Comparison of elastic constant C12 and minimum optical phonon frequency across crystals of space group I-4 that contain sulfur

The following values of elastic constant C12 and minimum optical phonon frequency were computed for 18 crystals of space group I-4 that contain sulfur. All calculations were performed with PET-OMAD-S in UPET 0.3.1.

| crystal | C12 (GPa) | min. optical phonon at Γ (cm⁻¹) |
|---|---|---|
| ZnGa2S4 | 31 | 105 |
| AlPS4 | 2 | 95 |
| GaCu2BS4 | 80 | 85 |
| ZnIn2S4 | 31 | 79 |
| GeSnS4 | 0 | 76 |
| LiIn2CuS4 | 45 | 75 |
| NaGaSnS4 | 12 | 71 |
| TiZnCuAgS4 | 71 | 69 |
| HfZnCu2S4 | 73 | 67 |
| ZnCuAgGeS4 | 65 | 60 |
| LiIn2AgS4 | 38 | 56 |
| SnPbS4 | 4 | 49 |
| AlCdSbS4 | 33 | 48 |
| GaCdSbS4 | 33 | 46 |
| CaMgW2S8 | 48 | 38 |
| ZrCuAgHgS4 | 63 | 37 |
| CuAg2PS4 | 69 | 31 |
| InCdSbS4 | 26 | 30 |

If the crystals are sorted by minimum optical phonon frequency, the values of elastic constant C12 show no recognisable trend. Averaged over the 3 crystals that contain cadmium, the minimum optical phonon frequency comes to 41 cm⁻¹, against 66 cm⁻¹ for the crystals that do not.